The table below lists the electron affinity, ionisation energy and band gap of 7 sheets that contain zinc, all calculated with r2SCAN in GPAW.

| crystal | electron affinity (eV) | ionisation energy (eV) | band gap (eV) |
|---|---|---|---|
| Mg2ZnCl6 | 2.723 | 8.3 | 5.6 |
| CaMg4ZnCl12 | 2.884 | 8.5 | 5.6 |
| ZnSiCl6 | 3.519 | 7.9 | 4.4 |
| ZnBr2 | 3.321 | 7.4 | 4.1 |
| ZnPbCl6 | 6.211 | 8.4 | 2.2 |
| Zn3SiPb2Cl18 | 6.200 | 8.1 | 1.9 |
| ZnGeBr6 | 5.413 | 7.3 | 1.9 |

A larger band gap and a smaller electron affinity tend to go together in these crystals, even if not every crystal fits the pattern. One exception is worth pointing out: ZnPbCl6 has a larger band gap than ZnGeBr6 (2.2 eV against 1.9 eV), but its electron affinity is larger, 6.211 eV compared with 5.413 eV. The electron affinity is largest for ZnPbCl6 (6.211 eV) and smallest for Mg2ZnCl6 (2.723 eV).